We calculate the volume per atom and density of 19 crystals of two elements with CHGNet 0.3.0, using the chgnet package, and collect the results in the table below. The formula gives the mean atomic mass, so no calculation enters it.

| crystal | mean atomic mass (u) | volume per atom (Å³) | density (g/cm³) |
|---|---|---|---|
| IrRu2 (CdI2 type) | 131.5 | 14.20 | 15.38 |
| YRh2 (cubic Laves) | 98.2 | 18.10 | 9.01 |
| SnO (rock salt) | 67.4 | 16.76 | 6.67 |
| CuPd (CsCl type) | 85.0 | 13.69 | 10.31 |
| IrO2 (rutile) | 74.7 | 10.98 | 11.30 |
| WSi2 (P6_222) | 80.0 | 13.61 | 9.76 |
| HfO2 (P2_1/c) | 70.2 | 11.71 | 9.95 |
| GaAs (wurtzite) | 72.3 | 23.97 | 5.01 |
| AgPd (P4/nmm) | 107.1 | 16.59 | 10.72 |
| FePt3 (Cu3Au type) | 160.3 | 14.75 | 18.05 |
| MgS (zinc blende) | 28.2 | 23.05 | 2.03 |
| Ag3Pt (Cu3Au type) | 129.7 | 17.14 | 12.56 |
| MoC (WC type) | 54.0 | 10.45 | 8.58 |
| LaNi3 (R-3m) | 78.7 | 15.35 | 8.52 |
| PtSi (Pnma) | 111.6 | 15.55 | 11.91 |
| HfV (CsCl type) | 114.7 | 17.85 | 10.67 |
| TaNb (Cmmm) | 136.9 | 18.43 | 12.34 |
| Co3Ir2 (Immm) | 112.2 | 12.30 | 15.15 |
| MnNi (CsCl type) | 56.8 | 12.39 | 7.61 |

We find no clear link between density and volume per atom in these data. Mean atomic mass over volume per atom gives the density. In units of u and Å³, the factor 1.6605 turns this ratio into g/cm³. The table places GaAs at one end of the volume per atom range, with 23.97 Å³, and MoC at the other, with 10.45 Å³. For the 3 crystals that contain iridium, the mean volume per atom is 12.49 Å³. For all others it is 16.21 Å³.